### Gallium vacancies compared by defect formation energy and outward shift of the neighbours

We calculated the defect formation energy and outward shift of the neighbours of 11 gallium vacancies with SevenNet-0+D3(BJ), using SevenNet, and collected the results in the table below.

| crystal | crystal structure | defect | defect formation energy (eV) | mean outward shift of neighbours (Å) |
|---|---|---|---|---|
| Mg3AlGaO6 | R3m | Ga vacancy, cell of 43 atoms | 8.099 | 0.295 |
| AlGa2N3 | I-4m2 | Ga vacancy, cell of 29 atoms | 7.972 | 0.075 |
| Al2GaInN4 | Cm | Ga vacancy (site 1 of 2), cell of 31 atoms | 7.481 | 0.229 |
| Sc2AlGaN4 | I-4 | Ga vacancy, cell of 31 atoms | 7.170 | 0.254 |
| LaGa2BiO6 | R3 | Ga vacancy (site 1 of 2), cell of 29 atoms | 6.798 | 0.181 |
| AlGaInAs3 | Imm2 | Ga vacancy, cell of 29 atoms | 2.064 | -0.295 |
| Ga8TeSe7 | P3m1 | Ga vacancy (site 7 of 8), cell of 47 atoms | 1.905 | -0.611 |
| GaIn3Se4 | P3m1 | Ga vacancy, cell of 31 atoms | 1.541 | -0.549 |
| Al5Ga3Sb4P4 | R3m | Ga vacancy (site 2 of 3), cell of 47 atoms | 0.911 | -0.361 |
| Ga3SbAs2 | P3m1 | Ga vacancy (site 2 of 6), cell of 35 atoms | 0.901 | -0.357 |
| AlGaPN | P3m1 | Ga vacancy (next to 1 N and 3 P), −1% biaxial strain in the (0001) plane, cell of 31 atoms | 0.026 | -0.196 |

Looking at the outward shift of the neighbours, the Ga vacancy in Mg3AlGaO6 comes out on top with 0.295 Å, and the Ga vacancy in Ga8TeSe7 comes last with -0.611 Å. Broadly speaking, the crystals whose outward shift of the neighbours is larger are also the ones whose defect formation energy is higher. One exception is the Ga vacancy in AlGaPN compared with the Ga vacancy in Ga8TeSe7: the Ga vacancy in AlGaPN has the larger outward shift of the neighbours of the two (-0.196 Å against -0.611 Å), yet its defect formation energy is lower (0.026 eV against 1.905 eV). A further exception shows up for the Ga vacancy in Sc2AlGaN4 and the Ga vacancy in AlGa2N3. With 0.254 Å against 0.075 Å, the Ga vacancy in Sc2AlGaN4 has the larger outward shift of the neighbours of the two, while its defect formation energy (7.170 eV) is lower than that of the Ga vacancy in AlGa2N3 (7.972 eV). The 7 crystals that contain aluminium have a mean outward shift of the neighbours of 0.000 Å, compared with -0.334 Å for the others. All defects here are neutral. Their energies assume atoms are exchanged with the pure elements.